Below are density of states near the Fermi level, distance to the site's neighbours and change in volume per atom for 11 point defects in crystals that contain nitrogen. They come from calculations with r2SCAN, carried out in VASP 6.6.1.

```
crystal     crystal structure                      defect  DOS within 0.4 eV of the Fermi level (states/eV per atom)  mean distance to neighbours (Å)  change in volume (%)
ZrHf6N7                  C2/m                    7.14% Cl                                                       0.28                           2.5532                 3.826
ZrHfN2                   R-3m  Mo-doped, cell of 28 atoms                                                       0.32                           2.3317                -1.029
Zr3HfTi2N6               Amm2                     8.33% O                                                       0.36                           2.3268                 0.150
ZrHf5N6                 P-6m2                     16.7% B                                                       0.32                           2.3116                 3.424
ZrN                 NiAs type                     12.5% C                                                       0.25                           2.2938                 1.045
Ti5CN4                   R-3m                      20% Zr                                                       0.36                           2.2427                 5.406
Ta5NbN6                  Pmm2   C-doped, cell of 24 atoms                                                       0.23                           2.2241                 0.486
Ta2VN3                    P-6                    16.7% Hf                                                       0.16                           2.1791                 1.004
TiN                 rock salt                    12.5% Nb                                                       0.40                           2.1648                 1.691
TiNbN2                   P3m1                       25% C                                                       0.62                           2.0338                 2.518
Al3PN2                   P3m1                     8.33% C                                                       0.06                           1.9624                -0.074
```

Sorting by distance to the site's neighbours does not bring the changes in volume per atom into any recognisable order.